**Computed minimum optical phonon frequency, density, maximum zone-centre phonon frequency without LO shift and lattice parameter c of crystals of space group P2/c**

Calculated with PET-OMat-S in UPET 0.3.1, the minimum optical phonon frequency, density, maximum zone-centre phonon frequency without LO shift and lattice parameter c of 6 crystals of space group P2/c are collected in the table below.

| crystal | min. optical phonon at Γ (cm⁻¹) | density (g/cm³) | max. phonon at Γ, no LO shift (cm⁻¹) | c (Å) |
|---|---|---|---|---|
| TiVSi4 | 132.50 | 4.3 | 445.5 | 4.695 |
| PtWO4 | -69.59 | 9.9 | 692.4 | 5.107 |
| LaTaO4 | 96.78 | 7.6 | 766.1 | 5.506 |
| ZrTiO4 | 109.67 | 4.3 | 777.8 | 5.834 |
| HfTiSi4 | 119.28 | 6.2 | 388.4 | 6.080 |
| GaSn2Pb2 | 20.59 | 8.4 | 138.4 | 6.839 |

Crystals with a higher density mostly have a lower minimum optical phonon frequency. HfTiSi4 and ZrTiO4 go against this tendency. The density of HfTiSi4 is higher (6.2 g/cm³ against 4.3 g/cm³), but its minimum optical phonon frequency is higher (119.28 cm⁻¹ against 109.67 cm⁻¹).

Of all entries, TiVSi4 has the highest minimum optical phonon frequency, at 132.50 cm⁻¹, and PtWO4 the lowest, at -69.59 cm⁻¹. Minimum optical phonon frequency averages 120.48 cm⁻¹ among the 3 crystals that contain titanium and 15.93 cm⁻¹ among the others. For the phonon frequencies tabulated here, a negative sign marks an imaginary mode, and an imaginary mode shows that the structure is not stable in its present form.